## Calculated maximum zone-centre phonon frequency without LO shift, volume per atom and minimum optical phonon frequency of crystals of space group I4/mcm

For 10 crystals of space group I4/mcm, the maximum zone-centre phonon frequency without LO shift, volume per atom and minimum optical phonon frequency were calculated with r2SCAN using VASP 6.6.1, and the results are given below. The mean atomic mass is taken from the formula rather than from the calculations.

```
crystal  max. phonon at Γ, no LO shift (cm⁻¹)  mean atomic mass (u)  volume per atom (Å³)  min. optical phonon at Γ (cm⁻¹)
Hf2Ni                                   214.4                 138.6                 17.63                               93
InSe                                    233.8                  96.9                 28.32                              -39
Zr2Rh                                   204.7                  95.1                 19.87                               84
Zr2Ni                                   209.2                  80.4                 18.28                              124
Zr2Fe                                   253.2                  79.4                 18.55                               77
GaSe                                    284.9                  74.3                 23.78                              -67
AlSe                                    429.6                  53.0                 23.82                             -136
Mn2P                                    497.7                  46.9                 10.58                              182
Mn2B                                    637.8                  40.2                  8.56                              228
Al2Cu                                   334.4                  39.2                 14.38                              149
```

Crystals with a higher minimum optical phonon frequency mostly have a smaller volume per atom. InSe and GaSe go against this tendency. The minimum optical phonon frequency of InSe is higher (-39 cm⁻¹ against -67 cm⁻¹), yet its volume per atom is larger: 28.32 Å³ against 23.78 Å³. Of all entries, Mn2B has the highest minimum optical phonon frequency (228 cm⁻¹) and AlSe the lowest (-136 cm⁻¹). Of the crystals, 3 contain selenium. Their mean minimum optical phonon frequency is -81 cm⁻¹, compared with 134 cm⁻¹ for the remainder. In AlSe -136 cm⁻¹, GaSe -67 cm⁻¹, InSe -39 cm⁻¹, only one element changes, down its group, and the minimum optical phonon frequency grows with every step. Any negative value in the phonon column represents an imaginary frequency. Such a value means that this form of the structure is not stable.